**Results for density of states near the Fermi level and Fermi velocity of crystals that contain platinum**

Below, 13 crystals that contain platinum are listed together with their density of states near the Fermi level and Fermi velocity, which were obtained from AM05 calculations in VASP 6.6.1. All calculations were performed on structures previously relaxed with PBEsol. The mean atomic mass is included for reference and follows from the formula rather than from the calculations.

```
crystal    structure  DOS within 0.2 eV of the Fermi level (states/eV per atom)  mean atomic mass (u)  mean Fermi velocity (×10⁵ m/s)
Mn2PtMo        F-43m                                                       1.14                 100.2                             2.4
ScNbPt2         Amm2                                                       0.67                 132.0                             3.2
ScTiPt2         Amm2                                                       0.78                 120.7                             3.2
NiPtTe2          R3m                                                       0.50                 127.2                             7.0
PdPtSiGe        P4mm                                                       0.18                 100.6                             8.1
AuPt          P4/mmm                                                       0.82                 196.0                             5.1
GaPt3     Cu3Au type                                                       0.64                 163.7                             3.5
Mn2FePt        F-43m                                                       1.24                  90.2                             1.8
AgAuPt2         P2/m                                                       0.49                 173.8                             6.2
PdPt3           Cmmm                                                       1.82                 172.9                             3.3
Mn2PdPt        F-43m                                                       1.11                 102.8                             3.0
ScVPt2          Amm2                                                       0.83                 121.5                             2.5
ScTaPt2         Amm2                                                       0.65                 154.0                             3.2
```

The density of states near the Fermi level ranges from 0.18 states/eV per atom for PdPtSiGe to 1.82 states/eV per atom for PdPt3. A tendency is seen for the density of states near the Fermi level to fall as the Fermi velocity rises: a higher Fermi velocity mostly goes with a lower density of states near the Fermi level. One exception is given by PdPt3, whose Fermi velocity (3.3 ×10⁵ m/s) is higher than that of ScVPt2 (2.5 ×10⁵ m/s) while its density of states near the Fermi level (1.82 states/eV per atom) is higher than that of ScVPt2 (0.83 states/eV per atom). A further exception is found for AuPt and ScTaPt2: the Fermi velocity of AuPt is higher (5.1 ×10⁵ m/s against 3.2 ×10⁵ m/s), yet its density of states near the Fermi level is higher (0.82 states/eV per atom against 0.65 states/eV per atom).